Calculations with LDA in GPAW 26.7.0 provide the maximum atomic spin moment and maximum gap near the Fermi level of the 9 point defects in crystals that contain chlorine shown in the table below. The crystal structures had been relaxed beforehand with r2SCAN.

| crystal | crystal structure | defect | max. spin moment of an atom (μB) | max. gap near the Fermi level (eV) |
|---|---|---|---|---|
| K2PtCl4 | P4/mmm | Pt vacancy, cell of 27 atoms | 0.350 | 1.8 |
| LiCl | rock salt | Zn-doped, cell of 54 atoms | 0.418 | 3.5 |
| Hg3S2Cl2 | I2_13 | 12.5% Se | 0.303 | 0.9 |
| CdHClO | P6_3mc | N-doped, cell of 32 atoms | 0.223 | 1.6 |
| Cs3P2Cl9 | P-3m1 | P vacancy, cell of 27 atoms | 0.136 | 2.0 |
| Na4AgCl5 | Immm | Te-doped, cell of 30 atoms | 0.196 | 1.8 |
| K3I2Cl | P-3m1 | Te-doped, cell of 24 atoms | 0.334 | 2.6 |
| CaCl2 | Pnnm | Cl interstitial, cell of 25 atoms | 0.241 | 3.8 |
| CsClO3 | P2_1/m | 25% Se | 0.144 | 4.6 |

Comparing the maximum atomic spin moment with the maximum gap near the Fermi level across the table reveals no consistent pattern. Within this set, the largest maximum gap near the Fermi level belongs to CsClO3 with 25% Se (4.6 eV), while the smallest maximum gap near the Fermi level is found for Hg3S2Cl2 with 12.5% Se (0.9 eV).